Crystals that contain zirconium: net spin moments per atom

For 15 crystals that contain zirconium I have computed the net spin moments per atom with LDA, using VASP 6.6.1. The results are collected in the table below. I did not relax the structures with the method used for the properties but beforehand, with PBEsol. I have included the mean atomic mass for reference. It is taken from the formula, not computed.

```
crystal      structure  mean atomic mass (u)  net moment per atom (μB)
Zr2TaCo3            Cm                 90.03                     0.129
ZrHfVSe6          P3m1                 88.28                     0.202
ZrTiCu2           P4mm                 66.55                     0.000
ZrFe6SiGe5       P-6m2                 62.89                     0.528
Ba2ZrRuO6       P4/mmm                 56.29                     0.054
ZrFe6Si3Ge3       P3m1                 56.03                     0.508
Zr2FePbO6       P4/mmm                 54.15                     0.400
ZrMnSi2         Pmn2_1                 50.58                     0.232
Sr2ZrRuO6       P4/mmm                 46.35                     0.042
Sr2ZrRuO6         I4/m                 46.35                     0.203
ZrVSiC             R3m                 45.57                     0.000
ZrCo7Si8          Pmmm                 45.53                     0.039
Zr2CoNiO6           R3                 39.61                     0.500
ZrTiCrN3          P3m1                 38.85                     0.296
ZrTiCoNiO6          R3                 35.27                     0.500
```

- The net spin moment per atom gives little indication of the mean atomic mass here. The two do not appear to be related in any clear way.
- With a net spin moment per atom of 0.202 μB, ZrHfVSe6 is very close to Sr2ZrRuO6 (I4/m) at 0.203 μB. The mean atomic mass, on the other hand, is 88.28 u for ZrHfVSe6 and 46.35 u for Sr2ZrRuO6 (I4/m).
- If I take only the 3 crystals that contain iron, the mean net spin moment per atom comes to 0.479 μB. The remaining crystals give a mean of 0.183 μB.